The table below lists the density and mean nearest-neighbour distance of 12 crystals of three elements, calculated with PET-OMAD-S in UPET. No calculation lies behind the mean atomic mass, which is determined by the composition given in the formula.

```
crystal    structure  density (g/cm³)  mean nearest-neighbour distance (Å)  mean atomic mass (u)
Ca2Sn3Pb3      P-4m2             8.04                               3.3638                 132.2
GaIn4Sb5        Imm2             5.67                               2.7524                 113.8
Ta6SiC5         C2/m            13.68                               2.2003                  97.8
Sr4TeSe3       Pm-3m             4.72                               3.1557                  89.4
Ga4GeSn3       I-42m             6.83                               2.6950                  88.5
Al2CdPd      Heusler             7.02                               2.7567                  68.2
BaPCl             Cc             3.80                               2.5543                  67.9
Ca4TeSe3       Pm-3m             4.06                               2.9929                  65.6
Sc2PbS4         Pnma             4.82                               2.6119                  60.8
SiGe6C          P3m1             5.06                               2.2588                  59.5
Ga3B2P5          R3m             3.89                               2.1169                  38.6
MgZn3F8         Immm             4.49                               2.0103                  31.0
```

As a rule, though with exceptions, a crystal whose mean atomic mass is higher also has a larger mean nearest-neighbour distance. Compare Ta6SiC5 with Ca4TeSe3. The former has the higher mean atomic mass, 97.8 u against 65.6 u, but its mean nearest-neighbour distance is smaller, 2.2003 Å against 2.9929 Å. At 3.3638 Å, the mean nearest-neighbour distance of Ca2Sn3Pb3 is the largest listed, whereas that of MgZn3F8, at 2.0103 Å, is the smallest.